Table of effective electron mass and band gap for crystals that contain zinc

For 8 crystals that contain zinc, the effective electron mass and band gap were calculated with PBE, using VASP, and are given below.

| crystal | electron mass (mₑ) | band gap (eV) |
|---|---|---|
| TiZnO3 (Pna2_1) | 1.8 | 2.813 |
| ZnCdPb4O6 (Cm) | 0.9 | 1.443 |
| MgZn3Si2Ge2N8 (P1) | 0.3 | 2.724 |
| CaZn6CdS8 (P-42m) | 0.2 | 1.869 |
| MgZn3CdS5 (R3m) | 0.2 | 1.581 |
| Na2ZnTe2 (P2_1/c) | 0.2 | 1.695 |
| MgZnCd3Te4Se (C222) | 0.1 | 0.875 |
| Zn3Te2Se (Imm2) | 0.1 | 0.918 |

Splitting the table into the 3 crystals that contain tellurium and the rest gave mean effective electron masses of 0.1 mₑ and 0.7 mₑ. Where the effective electron mass was larger, the band gap was usually larger too. ZnCdPb4O6 and CaZn6CdS8 went against this. With an effective electron mass of 0.9 mₑ, ZnCdPb4O6 exceeded CaZn6CdS8, at 0.2 mₑ, yet the band gap of ZnCdPb4O6 was 1.443 eV and thus smaller than the 1.869 eV of CaZn6CdS8.